We ran PBEsol calculations in GPAW on 9 crystals that contain barium, and what you see in the table are the resulting refractive index at 589 nm and minimum direct gap.

\begin{tabular}{lrrr}
\hline
crystal & structure & refractive index at 589 nm & minimum direct gap (eV) \\
\hline
BaSrBi2O6 & Cm & 2.1 & 0.982 \\
BaSrP2O6 & Cm & 1.5 & 1.524 \\
BaSrAs2O6 & Cm & 3.0 & 1.618 \\
BaTi2PbO6 & P4mm & 2.9 & 2.058 \\
Ba3SnO4 & Amm2 & 2.7 & 2.263 \\
Ba3PbO4 & Amm2 & 2.7 & 2.341 \\
BaO & NiAs type & 2.4 & 2.378 \\
Ba2TaBiO6 & C2/m & 2.6 & 2.394 \\
Ba2BiSbO6 & R-3 & 2.6 & 2.751 \\
\hline
\end{tabular}

Minimum direct gap and refractive index at 589 nm don't seem to be connected in any clear way for these crystals. The 3 crystals that contain strontium have a mean refractive index at 589 nm of 2.2, and the rest have one of 2.6. The refractive index at 589 nm spans from 1.5 for BaSrP2O6 up to 3.0 for BaSrAs2O6.